## A computational survey of density of states near the Fermi level and maximum atomic spin moment in point defects in crystals that contain iron

The table below summarises the density of states near the Fermi level and maximum atomic spin moment of 15 point defects in crystals that contain iron. All values were obtained from r2SCAN calculations performed in the unnamed plane-wave code. The geometries used here were obtained from earlier relaxations with PBEsol.

| crystal | crystal structure | defect | DOS within 0.4 eV of the Fermi level (states/eV per atom) | max. spin moment of an atom (μB) |
|---|---|---|---|---|
| Fe12PdPt3 | I4/mmm | Pt vacancy (site 2 of 2), cell of 31 atoms | 0.84 | 3.0 |
| FeNi2Pt | Cmmm | 25% Pd | 0.74 | 3.2 |
| Fe7Co4Ni3 | P4/mmm | 7.14% Cu | 0.69 | 3.1 |
| Fe2Co3Ni2Pt | Pmmm | 25% Mn | 0.69 | 3.5 |
| FeGe | P2_13 | Ge vacancy, cell of 31 atoms | 0.67 | 2.2 |
| MnFe2Ni5 | C222 | Fe vacancy, cell of 31 atoms | 0.67 | 3.5 |
| Zr2GaFe3 | P6_3/mmc | Zn-doped, cell of 36 atoms | 0.65 | 2.0 |
| Fe8CoNi7 | P2/m | 14.3% Cu | 0.60 | 2.9 |
| MnFe2Ni5Pd4 | Pmm2 | 20% Co | 0.57 | 3.7 |
| Fe2B | I4/mcm | B vacancy, cell of 23 atoms | 0.57 | 2.4 |
| MnFeNi5Pt | Immm | Au-doped, cell of 32 atoms | 0.54 | 3.6 |
| Fe4Co3Pd | Im-3m | Fe vacancy, cell of 31 atoms | 0.52 | 3.1 |
| FeCoB2 | I-4m2 | 12.5% Cu | 0.41 | 1.8 |
| KLaTaFeO6 | P4mm | 16.7% N | 0.14 | 3.1 |
| Ba2MnFeO6 | P4/mmm | 4.17% F | 0.13 | 3.3 |

Values of the density of states near the Fermi level range from 0.13 states/eV per atom for Ba2MnFeO6 with 4.17% F to 0.84 states/eV per atom for the Pt vacancy in Fe12PdPt3. The density of states near the Fermi level and the maximum atomic spin moment do not appear to be related in any systematic way here. The 4 crystals that contain platinum have a mean density of states near the Fermi level of 0.70 states/eV per atom, compared with 0.51 states/eV per atom for the remainder.